### Crystals of two elements: calculated Fermi velocity, maximum zone-centre phonon frequency without LO shift, formation energy and density of states near the Fermi level

The table below lists the Fermi velocity, maximum zone-centre phonon frequency without LO shift, formation energy and density of states near the Fermi level of 12 crystals of two elements, calculated at the vdW-DF-C09 level with SIESTA.

```
crystal,mean Fermi velocity (×10⁵ m/s),"max. phonon at Γ, no LO shift (cm⁻¹)",formation energy (eV/atom),DOS within 0.2 eV of the Fermi level (states/eV per atom)
Ge3C (P3m1),4.36,602.35,0.5980,0.187
Cd2Si (antifluorite),9.62,212.66,0.2338,0.232
NiSi2 (fluorite),6.92,334.52,-0.3699,0.291
PdSi2 (fluorite),8.30,276.89,-0.1830,0.307
PdBi2 (I4/mmm),8.74,107.69,-0.2094,0.423
PdAs2 (I4/mmm),7.63,160.35,-0.0519,0.434
PdP2 (I4/mmm),5.36,239.09,0.1576,0.517
TiSi (NiAs type),4.91,440.98,-0.5812,0.571
TiSn (NiAs type),2.88,267.47,-0.1205,0.653
RuW (WC type),5.17,174.81,0.0941,0.797
Fe2Ni (antifluorite),2.57,233.73,0.6132,1.122
Hf2Ni (antifluorite),2.65,190.20,0.0209,1.539
```

A lower density of states near the Fermi level is mostly found in crystals whose Fermi velocity is higher. This trend does not hold for every pair, however. Of PdAs2 and Ge3C, PdAs2 has the higher Fermi velocity (7.63 ×10⁵ m/s against 4.36 ×10⁵ m/s), yet its density of states near the Fermi level (0.434 states/eV per atom) is higher than that of Ge3C (0.187 states/eV per atom). The 4 crystals that contain palladium have a mean Fermi velocity of 7.51 ×10⁵ m/s, while the remaining ones average 4.88 ×10⁵ m/s.